For this exercise we take 13 crystals of space group P3m1 and tabulate their lattice parameter a and formation energy. Every value was calculated with r2SCAN+D3(BJ), using GPAW.

| crystal | a (Å) | formation energy (eV/atom) |
|---|---|---|
| ZnBeO2 | 2.928 | −2.14 |
| Mg2BrCl3 | 3.674 | −2.14 |
| Hf3TeSe5 | 3.781 | −1.46 |
| NbW3Se3S5 | 3.252 | −0.92 |
| TaNbTe2Se2 | 3.567 | −0.71 |
| W4TeSe4S3 | 3.272 | −0.67 |
| NbMoTe2Se2 | 3.492 | −0.63 |
| Zn2PBr | 3.960 | −0.54 |
| NbPt2Te3Se3 | 3.792 | −0.49 |
| VPt2Te3Se3 | 3.838 | −0.49 |
| TaPt2Te3Se3 | 3.788 | −0.46 |
| Ga3InTe4 | 4.121 | −0.42 |
| Sn2TeSe3 | 3.880 | −0.13 |

The lattice parameter a and the formation energy broadly rise together: the crystals with a larger lattice parameter a are, for the most part, those with a higher formation energy. This does not hold for every pair. Although the lattice parameter a of Mg2BrCl3 (3.674 Å) is larger than that of W4TeSe4S3 (3.272 Å), the formation energy of Mg2BrCl3 is lower: −2.14 eV/atom against −0.67 eV/atom. A further case runs against the trend. For Hf3TeSe5 the lattice parameter a is 3.781 Å and for NbMoTe2Se2 it is 3.492 Å, so Hf3TeSe5 has the larger lattice parameter a. Even so, the formation energy of Hf3TeSe5, −1.46 eV/atom, is lower than the −0.63 eV/atom of NbMoTe2Se2.